**Density, volume per atom and formation energy in a set of crystals of space group Pnma**

Below you'll find density, volume per atom and formation energy of 12 crystals of space group Pnma, as calculated with MACE-MPA-0 in MACE.

```json
[
  {"crystal": "ZrGe", "density (g/cm³)": 7.19, "volume per atom (Å³)": 18.912, "formation energy (eV/atom)": -0.822},
  {"crystal": "Fe3C2", "density (g/cm³)": 7.92, "volume per atom (Å³)": 8.028, "formation energy (eV/atom)": 0.149},
  {"crystal": "TiGe", "density (g/cm³)": 6.24, "volume per atom (Å³)": 16.031, "formation energy (eV/atom)": -0.587},
  {"crystal": "CaLiN", "density (g/cm³)": 2.37, "volume per atom (Å³)": 14.233, "formation energy (eV/atom)": -0.688},
  {"crystal": "TaSi", "density (g/cm³)": 11.53, "volume per atom (Å³)": 15.057, "formation energy (eV/atom)": -0.442},
  {"crystal": "ScHO2", "density (g/cm³)": 3.23, "volume per atom (Å³)": 10.018, "formation energy (eV/atom)": -2.777},
  {"crystal": "BiSI", "density (g/cm³)": 6.06, "volume per atom (Å³)": 33.616, "formation energy (eV/atom)": -0.502},
  {"crystal": "ZnSO4", "density (g/cm³)": 3.69, "volume per atom (Å³)": 12.120, "formation energy (eV/atom)": -1.579},
  {"crystal": "CaTiO3", "density (g/cm³)": 3.94, "volume per atom (Å³)": 11.455, "formation energy (eV/atom)": -3.298},
  {"crystal": "Ba2CdO3", "density (g/cm³)": 6.33, "volume per atom (Å³)": 19.009, "formation energy (eV/atom)": -2.162},
  {"crystal": "LiTaO3", "density (g/cm³)": 7.18, "volume per atom (Å³)": 10.906, "formation energy (eV/atom)": -2.765},
  {"crystal": "AlSiP3", "density (g/cm³)": 2.70, "volume per atom (Å³)": 18.172, "formation energy (eV/atom)": -0.272}
]
```

For CaTiO3 the formation energy is -3.298 eV/atom, the lowest in the set, whereas Fe3C2 reaches 0.149 eV/atom, the highest. In this table, formation energy and volume per atom don't appear to be related in any clear way. For the 5 entries that contain oxygen, the mean formation energy comes to -2.516 eV/atom. The remaining crystals average -0.452 eV/atom.